Films with (001) faces: maximum atomic spin moment, surface energy and density of states near the Fermi level

The table below lists the maximum atomic spin moment, surface energy and density of states near the Fermi level of 9 films with (001) faces, all calculated with PBE in FLEUR MaX-R8.1.

```json
[
  {"crystal": "MnFe2(001)", "crystal structure": "Fmmm", "film": "6.0 Å", "max. spin moment of an atom (μB)": 2.272, "surface energy (J/m²)": 2.60, "DOS within 0.2 eV of the Fermi level (states/eV per atom)": 1.35},
  {"crystal": "Fe(001)", "crystal structure": "bcc", "film": "14.2 Å", "max. spin moment of an atom (μB)": 2.945, "surface energy (J/m²)": 2.58, "DOS within 0.2 eV of the Fermi level (states/eV per atom)": 1.11},
  {"crystal": "Fe2Ni(001)", "crystal structure": "I4/mmm", "film": "22.2 Å", "max. spin moment of an atom (μB)": 2.822, "surface energy (J/m²)": 2.52, "DOS within 0.2 eV of the Fermi level (states/eV per atom)": 0.87},
  {"crystal": "Co(001)", "crystal structure": "fcc", "film": "8.8 Å", "max. spin moment of an atom (μB)": 1.895, "surface energy (J/m²)": 2.52, "DOS within 0.2 eV of the Fermi level (states/eV per atom)": 1.17},
  {"crystal": "Fe4Ni(001)", "crystal structure": "I4/mmm", "film": "21.3 Å", "max. spin moment of an atom (μB)": 2.876, "surface energy (J/m²)": 2.47, "DOS within 0.2 eV of the Fermi level (states/eV per atom)": 1.03},
  {"crystal": "Ni(001)", "crystal structure": "fcc", "film": "3.5 Å", "max. spin moment of an atom (μB)": 0.763, "surface energy (J/m²)": 2.20, "DOS within 0.2 eV of the Fermi level (states/eV per atom)": 1.73},
  {"crystal": "Ni3Pd2(001)", "crystal structure": "C2/m", "film": "10.9 Å", "max. spin moment of an atom (μB)": 0.889, "surface energy (J/m²)": 1.81, "DOS within 0.2 eV of the Fermi level (states/eV per atom)": 1.56},
  {"crystal": "Mn2As(001)", "crystal structure": "P4/nmm", "film": "19.0 Å", "max. spin moment of an atom (μB)": 3.324, "surface energy (J/m²)": 1.19, "DOS within 0.2 eV of the Fermi level (states/eV per atom)": 0.90},
  {"crystal": "CrTe(001)", "crystal structure": "rock salt", "film": "17.2 Å", "max. spin moment of an atom (μB)": 3.842, "surface energy (J/m²)": 0.31, "DOS within 0.2 eV of the Fermi level (states/eV per atom)": 0.45}
]
```

CrTe(001) has the largest maximum atomic spin moment in the table, at 3.842 μB. The smallest maximum atomic spin moment belongs to Ni(001), at 0.763 μB. As a rough guide, the crystals whose maximum atomic spin moment is larger are mostly the ones whose density of states near the Fermi level is lower. The tendency does not hold for Fe(001) and Fe2Ni(001). Although Fe(001) has a larger maximum atomic spin moment (2.945 μB against 2.822 μB), its density of states near the Fermi level (1.11 states/eV per atom) is higher than that of Fe2Ni(001) (0.87 states/eV per atom).